Table of maximum zone-centre phonon frequency without LO shift, effective hole mass and mean nearest-neighbour distance for crystals of three elements

The table lists maximum zone-centre phonon frequency without LO shift, effective hole mass and mean nearest-neighbour distance for 13 crystals of three elements. All values were calculated with PBE in Quantum ESPRESSO 7.5.

| crystal | max. phonon at Γ, no LO shift (cm⁻¹) | hole mass (mₑ) | mean nearest-neighbour distance (Å) |
|---|---|---|---|
| InBN2 (R3m) | 1136 | 0.32 | 1.71 |
| SnSiO4 (C222_1) | 1024 | 4.04 | 1.69 |
| TiCO4 (I4_1/amd) | 978 | 2.01 | 1.50 |
| Zr3Si5C8 (P3m1) | 861 | 0.36 | 1.96 |
| LiNbO3 (R-3) | 763 | 1.89 | 1.95 |
| ZrTiO4 (Cmmm) | 762 | 2.15 | 2.00 |
| YAlO3 (R-3c) | 738 | 0.96 | 1.98 |
| GaBP2 (R3m) | 711 | 0.26 | 2.08 |
| YNbO4 (P-4m2) | 625 | 1.47 | 2.10 |
| InPS4 (I-4) | 526 | 0.93 | 2.14 |
| Al4GaP5 (I-4m2) | 467 | 0.32 | 2.38 |
| Zn2TeSe (P3m1) | 199 | 0.20 | 2.53 |
| KTlBr2 (P-3m1) | 118 | 1.20 | 3.36 |

For InBN2, the maximum zone-centre phonon frequency without LO shift is 1136 cm⁻¹. No other crystal in the table reaches this value. At the other end, KTlBr2 has the lowest maximum zone-centre phonon frequency without LO shift, 118 cm⁻¹. In this table, a higher maximum zone-centre phonon frequency without LO shift tends to go with a smaller mean nearest-neighbour distance. The tendency has exceptions. Compare InBN2 with TiCO4. The maximum zone-centre phonon frequency without LO shift is 1136 cm⁻¹ for InBN2 and 978 cm⁻¹ for TiCO4, so it is higher for InBN2. The mean nearest-neighbour distance is 1.71 Å for InBN2 and 1.50 Å for TiCO4, which is larger for InBN2.